### Crystals that contain lead: elastic constant C12, Poisson's ratio and maximum zone-centre phonon frequency without LO shift

The table below lists 6 crystals that contain lead with their elastic constant C12, Poisson's ratio and maximum zone-centre phonon frequency without LO shift, all calculated with LDA in Quantum ESPRESSO.

\begin{tabular}{lrrrr}
\hline
crystal & structure & C12 (GPa) & Poisson's ratio & max. phonon at Γ, no LO shift (cm⁻¹) \\
\hline
TaNi2Pb & Heusler & 189.70 & 0.414 & 160.88 \\
CdPb2S3 & P-3m1 & 56.08 & 0.328 & 252.06 \\
MgPb2S3 & P-3m1 & 45.05 & 0.288 & 283.23 \\
PbTiO3 & cubic perovskite & 135.75 & 0.281 & 507.87 \\
Sc3AlPb & Pm-3m & 3.74 & 0.253 & 456.00 \\
Sc3GaPb & Pm-3m & 9.29 & 0.246 & 362.64 \\
\hline
\end{tabular}

Looking at the Poisson's ratio, TaNi2Pb comes out on top with 0.414, and Sc3GaPb comes last with 0.246. The Poisson's ratio and the maximum zone-centre phonon frequency without LO shift mostly move in opposite directions here. A crystal with a higher Poisson's ratio usually has a lower maximum zone-centre phonon frequency without LO shift. For PbTiO3 against Sc3GaPb it works the other way: the higher Poisson's ratio belongs to PbTiO3 (0.281 against 0.246), but the maximum zone-centre phonon frequency without LO shift of PbTiO3 is higher (507.87 cm⁻¹ against 362.64 cm⁻¹).